Listed below are 11 iodine vacancies in crystals that contain iodine with their defect formation energy, maximum shift of a host atom and outward shift of the neighbours, calculated in MACE 0.3.16 at the MACE-MPA-0 level.

```
crystal  crystal structure                                     defect  defect formation energy (eV)  max. shift of a host atom (Å)  mean outward shift of neighbours (Å)
TlGeI3                Cmcm  I vacancy (site 2 of 2), cell of 29 atoms                          1.46                           0.38                                   0.3
CsMnI3            P6_3/mmc                I vacancy, cell of 29 atoms                          1.56                           0.37                                   0.3
CdHgAsI                R3m                I vacancy, cell of 27 atoms                          1.83                           0.36                                   0.3
Li2ICl                R-3m                I vacancy, cell of 27 atoms                          2.13                           0.30                                   0.3
Cs2SnI6              Fm-3m                I vacancy, cell of 35 atoms                          0.61                           0.26                                   0.3
CdHgPI                Pmm2                I vacancy, cell of 31 atoms                          1.76                           0.37                                   0.2
RbI              rock salt                I vacancy, cell of 31 atoms                          3.00                           0.12                                   0.1
Ba2SbI                P3m1                I vacancy, cell of 35 atoms                          3.32                           0.10                                   0.1
BaI2                 P-62m  I vacancy (4-fold site), cell of 26 atoms                         -0.62                           0.54                                   0.1
Tl3ICl2              P-6m2                I vacancy, cell of 23 atoms                          1.52                           0.31                                   0.0
RbKIBr              P4/mmm                I vacancy, cell of 31 atoms                          3.05                           0.07                                   0.0
```

Crystals with a higher defect formation energy tend to have a smaller maximum shift of a host atom. The I vacancy in CdHgPI and the I vacancy in Cs2SnI6 depart from this tendency. The defect formation energy of the I vacancy in CdHgPI is higher (1.76 eV against 0.61 eV), but its maximum shift of a host atom is larger (0.37 Å against 0.26 Å). Only neutral defects are considered. Atoms removed or added are exchanged with the pure elements.